Table of minimum direct gap, formation energy and effective hole mass for crystals of space group P3m1

Below, the minimum direct gap, formation energy and effective hole mass are listed for 14 crystals of space group P3m1. These values were obtained from calculations with PBE in VASP. No calculation was needed for the mean atomic mass, since it follows from the formula.

<table>
<tr><th>crystal</th><th>minimum direct gap (eV)</th><th>mean atomic mass (u)</th><th>formation energy (eV/atom)</th><th>hole mass (mₑ)</th></tr>
<tr><td>YAl2Ga3N6</td><td>1.953</td><td>36.34</td><td>-0.841</td><td>0.72</td></tr>
<tr><td>B3P2N</td><td>0.558</td><td>18.06</td><td>-0.231</td><td>0.36</td></tr>
<tr><td>NaAsTeSe</td><td>0.696</td><td>76.12</td><td>-0.262</td><td>0.21</td></tr>
<tr><td>MgSn5O6</td><td>1.177</td><td>59.49</td><td>-1.217</td><td>2.31</td></tr>
<tr><td>NaBiTe2</td><td>1.107</td><td>121.79</td><td>-0.409</td><td>0.36</td></tr>
<tr><td>Sc3Al2BN6</td><td>2.699</td><td>23.64</td><td>-1.171</td><td>1.80</td></tr>
<tr><td>Rb3BiSbCl9</td><td>2.844</td><td>64.73</td><td>-1.445</td><td>1.18</td></tr>
<tr><td>GaB2PN2</td><td>1.146</td><td>25.06</td><td>-0.346</td><td>0.38</td></tr>
<tr><td>Mg2Cd4SeS5</td><td>1.454</td><td>61.46</td><td>-0.873</td><td>0.49</td></tr>
<tr><td>Zn6Se5S</td><td>1.215</td><td>68.27</td><td>-0.712</td><td>0.28</td></tr>
<tr><td>Zn4TeSe2S</td><td>0.379</td><td>72.39</td><td>-0.629</td><td>0.24</td></tr>
<tr><td>ScAlIn2N4</td><td>0.912</td><td>44.70</td><td>-0.640</td><td>0.42</td></tr>
<tr><td>NaLiS2</td><td>1.065</td><td>23.51</td><td>-0.869</td><td>1.56</td></tr>
<tr><td>Zn5HgS6</td><td>0.887</td><td>59.99</td><td>-0.669</td><td>0.52</td></tr>
</table>

The formation energy and the minimum direct gap broadly run in opposite directions: the crystals with a higher formation energy mostly have a smaller minimum direct gap. Against this tendency, GaB2PN2 has a higher formation energy than Zn5HgS6 (-0.346 eV/atom against -0.669 eV/atom) and still a larger minimum direct gap (1.146 eV against 0.887 eV). The minimum direct gap is largest for Rb3BiSbCl9 (2.844 eV) and smallest for Zn4TeSe2S (0.379 eV). A mean minimum direct gap of 0.727 eV is found for the 3 crystals that contain tellurium, compared with 1.446 eV for the rest.